The table below lists the effective electron mass, minimum direct gap and formation energy of 6 crystals that contain selenium, calculated with rVV10 in the unnamed plane-wave code. The mean atomic mass is taken from the formula of each crystal, not from the calculations.

```
crystal            mean atomic mass (u)  electron mass (mₑ)  minimum direct gap (eV)  formation energy (eV/atom)
GaAsP2Se6 (R3)                     68.0                0.24                    0.826                      −0.087
Sc3BiTe2Se4 (Cm)                   91.5                0.68                    0.877                      −1.199
Ge7SnSe8 (Cm)                      78.7                0.25                    0.879                      −0.288
WMo3Te4Se4 (Imm2)                 108.2                0.56                    0.929                      −0.337
Sn2SeS (Pmn2_1)                    87.1                0.19                    0.972                      −0.540
H8SeC13 (P2/c)                     11.1                2.02                    2.269                      −0.025
```

Taken as a whole, the table shows a tendency for the mean atomic mass to be lower in crystals whose formation energy is higher. WMo3Te4Se4 goes against this trend. Its formation energy is higher than that of Sc3BiTe2Se4, −0.337 eV/atom against −1.199 eV/atom. Yet its mean atomic mass is higher, 108.2 u against 91.5 u. H8SeC13 shows the highest formation energy in the table (−0.025 eV/atom), while the lowest belongs to Sc3BiTe2Se4 (−1.199 eV/atom).